Data set of densities of states near the Fermi level for crystals that contain copper

Here you will find calculated values of the densities of states near the Fermi level for 14 crystals that contain copper. The calculations were done with WC in Elk 10.4.9. The crystal structures had been relaxed with r2SCAN before these calculations were made. Unlike the other columns, the mean atomic mass was not calculated but taken from the formula of each crystal.

| crystal | structure | mean atomic mass (u) | DOS within 0.2 eV of the Fermi level (states/eV per atom) |
|---|---|---|---|
| Al3NiCuRu | P4mm | 50.71 | 0.38 |
| Ti3Cu | Cu3Au type | 51.79 | 1.73 |
| Ti2Cu3Ag | P3m1 | 65.71 | 0.85 |
| Al3NiCuIr | P4mm | 65.90 | 0.24 |
| ScCuSn | half-Heusler | 75.74 | 0.17 |
| Al4NiCuPt2 | Cmmm | 77.54 | 0.30 |
| Zr2Cu3Ag | P3m1 | 80.16 | 0.65 |
| Nb2Cu3Ag | P3m1 | 80.72 | 0.65 |
| YInCu2 | Heusler | 82.70 | 0.36 |
| Al4CuPt2Ir | Cmmm | 94.23 | 0.37 |
| Ta2Cu3Ag | P3m1 | 110.07 | 0.64 |
| CuIrMo2 | Pmm2 | 111.92 | 0.70 |
| InCuSnBi | P3m1 | 126.51 | 0.51 |
| CuIrW2 | Pmm2 | 155.86 | 0.65 |

The density of states near the Fermi level ranges from 0.17 states/eV per atom for ScCuSn to 1.73 states/eV per atom for Ti3Cu. In this table, the mean atomic mass and the density of states near the Fermi level show no clear relation to each other.